The table gives effective electron mass and effective hole mass of 8 crystals of space group Cmc2_1. These are calculated values, obtained with mBJ in VASP. The input structures had already been relaxed using r2SCAN. The mean atomic mass is not a calculated result. It follows from the formula.

| crystal | mean atomic mass (u) | electron mass (mₑ) | hole mass (mₑ) |
|---|---|---|---|
| Li2SnO3 | 30.10 | 0.7 | 2.0 |
| Cs2Se3 | 100.55 | 0.6 | 3.6 |
| Cs2Te3 | 129.72 | 0.4 | 1.6 |
| MgZnCdO3 | 41.68 | 0.4 | 1.4 |
| MgCd2Se3 | 81.01 | 0.2 | 0.6 |
| Ga3As2P | 65.00 | 0.2 | 0.3 |
| Zn3Te2S | 80.57 | 0.2 | 0.5 |
| In3As2P | 87.55 | 0.1 | 0.2 |

Sorting by effective electron mass roughly sorts by effective hole mass too. A larger effective electron mass mostly means a larger effective hole mass. Compare Li2SnO3 and Cs2Se3. Effective electron mass: 0.7 mₑ and 0.6 mₑ. Effective hole mass: 2.0 mₑ and 3.6 mₑ. So Li2SnO3 has the larger effective electron mass but the smaller effective hole mass. Cs2Se3 has the largest effective hole mass in the table, at 3.6 mₑ. In3As2P has the smallest, at 0.2 mₑ.